This table gives calculated work function and density of states near the Fermi level for 8 films with (111) faces that contain gold. The calculations used r2SCAN and were run in VASP. Before the calculations, each structure was relaxed with PBEsol.

```
crystal	crystal structure	film	work function (eV)	DOS within 0.2 eV of the Fermi level (states/eV per atom)
Au(111)	fcc	9.4 Å	5.16	0.28
In4Au3Si2(111)	–	11 Å, Si at the surface	4.86	0.29
Al2Au3(111)	–	12 Å, Al at the surface	4.29	0.38
Al2In4Au3(111)	–	11 Å, Al at the surface	4.36	0.39
In2Au(111)	antifluorite	15.1 Å	4.16	0.39
Ga2Au(111)	antifluorite	10.5 Å	4.39	0.43
Ni2Au3(111)	–	12 Å, Ni at the surface	4.86	0.49
Ta6Au(111)	–	13 Å, Au at the surface	4.57	1.17
```

Sorting by work function leaves the density of states near the Fermi level scattered without a visible pattern. Au(111) has the largest work function in the table, at 5.16 eV. In2Au(111) has the smallest work function, at 4.16 eV.